### Point defects in crystals that contain selenium and their distance to the site's neighbours and substitution energy

We calculated distance to the site's neighbours and substitution energy for 11 point defects in crystals that contain selenium with PET-OMAD-S, using UPET, and put the results in the table below.

```
crystal,crystal structure,defect,mean distance to neighbours (Å),substitution energy (eV)
HgPt2Se3,P-3m1,"Ga-doped, cell of 36 atoms",2.53,0.4
ZnGeSeC,R3m,"Br-doped, cell of 28 atoms",2.55,0.0
InCuSe2,I-42d,"Au-doped, cell of 32 atoms",2.56,0.7
ZnCdSe2,P-4m2,"Mg-doped, cell of 32 atoms",2.57,-1.1
Hg4Te3Se,P-43m,"S-doped, cell of 32 atoms",2.58,0.1
ZnCu2SiSe4,I-4,"In-doped, cell of 32 atoms",2.61,0.9
HfSeS,–,"Cl-doped, sheet, cell of 27 atoms",2.66,-0.8
MgSc2Se4,I4_1/amd,"Bi-doped, cell of 28 atoms",2.74,2.9
TiSeS,–,"Sb-doped, sheet, cell of 36 atoms",2.80,2.3
WSe2,–,"Bi-doped, sheet, cell of 36 atoms",2.82,4.0
Pb2SeS,P4/mmm,"Sb-doped, +0.75% biaxial strain in the (001) plane, cell of 32 atoms",3.05,1.6
```

Sb-doped Pb2SeS has the largest distance to the site's neighbours here, 3.05 Å. At the other end is Ga-doped HgPt2Se3, with 2.53 Å. Roughly speaking, crystals with a larger distance to the site's neighbours tend to have a higher substitution energy too.

It doesn't hold for Cl-doped HfSeS compared with Au-doped InCuSe2. Its distance to the site's neighbours is larger (2.66 Å against 2.56 Å), yet its substitution energy, at -0.8 eV, is lower than that of Au-doped InCuSe2, at 0.7 eV. Compare Mg-doped ZnCdSe2 with Ga-doped HgPt2Se3 as well: Mg-doped ZnCdSe2 has a larger distance to the site's neighbours, 2.57 Å against 2.53 Å, and still its substitution energy of -1.1 eV is lower than the 0.4 eV we get for Ga-doped HgPt2Se3. If you split off the 3 crystals that contain sulfur, their average distance to the site's neighbours is 2.84 Å, compared with 2.62 Å for the others.

A note on the defects: they are neutral, and the energies assume atoms are exchanged with the pure elements.